### Sheets that contain tin: computed mean nearest-neighbour distance and band gap

We calculate the mean nearest-neighbour distance and band gap of 9 sheets that contain tin with PBE, using GPAW, and collect the results in the table below.

| crystal | mean nearest-neighbour distance (Å) | band gap (eV) |
|---|---|---|
| ZrHfSn2Se4S4 | 2.600 | 0.0 |
| NbSnTe2Se2 | 2.694 | 0.0 |
| GeSnTe4 | 2.871 | 0.0 |
| ZrHf3Sn4Se8S8 | 2.602 | 0.0 |
| ZrSnTe2S2 | 2.678 | 0.0 |
| Zr3HfSn4Se8S8 | 2.589 | 0.0 |
| Si3SnSe4S4 | 2.431 | 0.2 |
| VRhGeSnSe6 | 2.495 | 0.3 |
| MgSnI6 | 2.920 | 1.1 |

Among the crystals, MgSnI6 reaches the largest mean nearest-neighbour distance with 2.920 Å, while Si3SnSe4S4 shows the smallest mean nearest-neighbour distance with 2.431 Å. The mean nearest-neighbour distance does not follow the band gap in any clear way across these crystals.